**Calculated band gaps of crystals that contain osmium**

For 8 crystals that contain osmium, the table gives the band gaps as calculated with PBEsol in FLEUR. The formula gives the mean atomic mass, so no calculation enters it.

| crystal | structure | mean atomic mass (u) | band gap (eV) |
|---|---|---|---|
| NbOs2 | cubic Laves | 157.79 | 0.000 |
| OsAsP | P2/m | 98.71 | 0.603 |
| OsSe2 | Pnnm | 116.06 | 0.367 |
| OsAs2 | Pnnm | 113.36 | 0.647 |
| OsSi | P2_13 | 109.16 | 0.493 |
| GdOs2Si2 | I4/mmm | 118.78 | 0.000 |
| TiOs | CsCl type | 119.05 | 0.000 |
| NiPt2Os | P4/mmm | 159.77 | 0.000 |

Crystals with a larger band gap mostly have a lower mean atomic mass. One departure is seen for OsAs2, whose band gap of 0.647 eV is larger than the 0.603 eV of OsAsP, while its mean atomic mass of 113.36 u is higher than the 98.71 u of OsAsP.